Values of band gap and mean nearest-neighbour distance in sheets that contain bismuth

We computed the band gap and mean nearest-neighbour distance of 10 sheets that contain bismuth at the LDA level in CP2K, and the table gathers the values.

| crystal | form | band gap (eV) | mean nearest-neighbour distance (Å) |
|---|---|---|---|
| Bi5SbTe9 | single layer | 0.84 | 3.0452 |
| Bi2As2Te5Se | single layer | 0.59 | 2.7972 |
| SnBiSbS4 | single layer | 0.55 | 2.7401 |
| BiAsTe2Se | single layer | 0.54 | 2.8252 |
| SnBiSbSe4 | single layer | 0.46 | 2.8533 |
| YBiSe2S | 2 layers | 0.39 | 2.7540 |
| Bi2Se3 | 3 layers | 0.32 | 2.8813 |
| Bi3Se4 | single layer | 0.00 | 2.8782 |
| GeBi2I2 | single layer | 0.00 | 3.0269 |
| GeSnBi4Se8 | single layer | 0.00 | 2.7999 |

The mean band gap is 0.66 eV among the 3 entries that contain tellurium and 0.25 eV among those that do not. We find no clear relation between the band gap and the mean nearest-neighbour distance in this table.